## Calculated band gap and formation energy for crystals that contain oxygen

This report covers 8 crystals that contain oxygen. Their band gap and formation energy were obtained from PBE calculations carried out with Quantum ESPRESSO. The mean atomic mass in the table is not a result of the calculations but follows directly from the formula.

```
crystal	structure	band gap (eV)	mean atomic mass (u)	formation energy (eV/atom)
CdCuO2	P4/mmm	0.000	51.99	-0.6647
BaSrZrSnO6	Pmmm	3.171	53.09	-2.7305
BaTi3Pb2O9	Cmmm	1.734	55.95	-2.5524
LiNbO3	Cmcm	3.380	29.57	-2.4857
LuInO3	I4/mcm	1.620	67.56	-2.1391
MgZnCu2O4	Pmmm	0.000	35.10	-1.2008
KLaCrO4	Cmcm	0.000	42.00	-2.3628
ZrGeO3	P4mm	1.515	42.37	-2.2154
```

If you compare two crystals from the table, the one with the larger band gap usually has the lower formation energy. The tendency does not hold for LuInO3 and KLaCrO4. The band gap of LuInO3 is larger, 1.620 eV compared with 0.000 eV, but its formation energy, -2.1391 eV/atom, is higher than that of KLaCrO4, -2.3628 eV/atom.